Here are 6 point defects in crystals that contain gold with their change in volume per atom, distance to the site's neighbours and density of states near the Fermi level. Every value comes from a PBEsol calculation run in VASP 6.6.1.

```
crystal	crystal structure	defect	change in volume (%)	mean distance to neighbours (Å)	DOS within 0.4 eV of the Fermi level (states/eV per atom)
Au	hcp	Ni-doped, cell of 36 atoms	-0.987	2.83	0.39
AgAuPt2	P2/m	12.5% Ga	-0.506	2.78	0.52
Ti2CuAu	P4mm	6.25% Zr	1.316	2.93	0.59
Li2AlAuAs2	R3m	12.5% Cd	3.499	2.99	0.17
InAu5Sn6	C2/m	16.7% Pb	1.582	2.94	0.40
In3Ag12Au	Pmmm	8.33% Cd	1.175	2.94	0.29
```

Here change in volume per atom and distance to the site's neighbours go hand in hand. Where the change in volume per atom is larger, the distance to the site's neighbours is usually larger too. Compare AgAuPt2 with 12.5% Ga with Ni-doped Au. AgAuPt2 with 12.5% Ga has a larger change in volume per atom, -0.506 % against -0.987 %, and still its distance to the site's neighbours, at 2.78 Å, is smaller than that of Ni-doped Au, at 2.83 Å. Of all the crystals here, Li2AlAuAs2 with 12.5% Cd has the largest change in volume per atom (3.499 %) and Ni-doped Au the smallest (-0.987 %).